Calculated density of states near the Fermi level, mean nearest-neighbour distance, work function and surface energy across films with (100) faces that contain aluminium

We run VASP with PBEsol on 13 films with (100) faces that contain aluminium and report their calculated density of states near the Fermi level, mean nearest-neighbour distance, work function and surface energy in the table.

```
crystal           crystal structure    film  DOS within 0.2 eV of the Fermi level (states/eV per atom)  mean nearest-neighbour distance (Å)  work function (eV)  surface energy (J/m²)
SrAl4(100)                   I4/mmm   8.8 Å                                                      0.432                                2.788                3.80                    0.9
Al3Cu2Ir(100)                  Cmmm   8.4 Å                                                      0.270                                2.535                4.68                    1.4
AlFe2B2(100)                   Cmmm   5.8 Å                                                      0.791                                1.968                4.83                    3.3
NaAlSi(100)                  P4/nmm  12.3 Å                                                      0.092                                2.701                3.39                    0.7
Nb3Al8(100)                    C2/m  13.8 Å                                                      0.395                                2.696                4.02                    2.0
ScTaAl2(100)                 Pmn2_1   7.6 Å                                                      0.853                                2.733                3.52                    1.5
Al4Ag3(100)                    C2/m  17.2 Å                                                      0.408                                2.702                4.21                    1.2
Al6Co(100)                   I4/mmm   4.2 Å                                                      0.706                                2.620                4.22                    1.6
AlNi(100)                      C2/m  10.7 Å                                                      0.588                                2.420                4.54                    2.1
ZrHfAl6(100)                   I4mm   8.0 Å                                                      0.503                                2.810                4.31                    1.9
Al3Ni2Ru(100)                  Cmmm   8.1 Å                                                      0.550                                2.464                4.91                    2.1
Al3CoNi2(100)                  Cmmm   4.0 Å                                                      0.793                                2.449                4.79                    2.0
Al6Co2RhRu3(100)               P2/m   6.2 Å                                                      0.915                                2.492                4.83                    2.6
```

At 4.91 eV, the work function of Al3Ni2Ru(100) exceeds that of every other crystal here, and at 3.39 eV, the work function of NaAlSi(100) falls below all the rest. A larger work function tends to go with a higher surface energy in this set. An exception is Al3Cu2Ir(100), whose work function of 4.68 eV is larger than that of Nb3Al8(100) (4.02 eV), while its surface energy, 1.4 J/m², is lower than that of Nb3Al8(100), 2.0 J/m². The work function barely separates AlFe2B2(100) (4.83 eV) from Al3CoNi2(100) (4.79 eV), yet their surface energy differs clearly, at 3.3 J/m² and 2.0 J/m².